# Films that contain platinum: work function, surface energy and density of states near the Fermi level from calculations

What you see in the table are the work function, surface energy and density of states near the Fermi level of 8 films that contain platinum, calculated with PBEsol using VASP.

```
crystal          crystal structure    film  work function (eV)  surface energy (J/m²)  DOS within 0.2 eV of the Fermi level (states/eV per atom)
BaPtSb(11-20)                P-6m2   6.8 Å                3.44                    0.9                                                       0.95
PtTe(10-10)              NiAs type  18.3 Å                4.71                    0.5                                                       0.53
Co3Pd2PtO6(100)               C2/m   4.9 Å                4.93                    1.8                                                       1.08
PtTeSe(010)                     Cm   5.9 Å                5.17                    0.9                                                       0.43
Ag2Pt3(001)                   C2/m  13.5 Å                4.54                    1.5                                                       0.87
PdPt4(100)                    C2/m  12.0 Å                5.62                    2.2                                                       1.80
NiCu2Pt(110)                  Pmm2   8.5 Å                5.29                    1.8                                                       1.11
GaCuPtAs(11-20)               P3m1   5.7 Å                4.76                    1.1                                                       0.32
```

The density of states near the Fermi level and the surface energy mostly go up together here. Where the density of states near the Fermi level is higher, the surface energy is usually higher too. Not every pair fits. For PtTe(10-10) the density of states near the Fermi level is 0.53 states/eV per atom and for GaCuPtAs(11-20) it is 0.32 states/eV per atom, so PtTe(10-10) is ahead there. Its surface energy, however, is lower: 0.5 J/m² for PtTe(10-10), 1.1 J/m² for GaCuPtAs(11-20). Of all the crystals here, PdPt4(100) has the highest density of states near the Fermi level, at 1.80 states/eV per atom, and GaCuPtAs(11-20) has the lowest, at 0.32 states/eV per atom.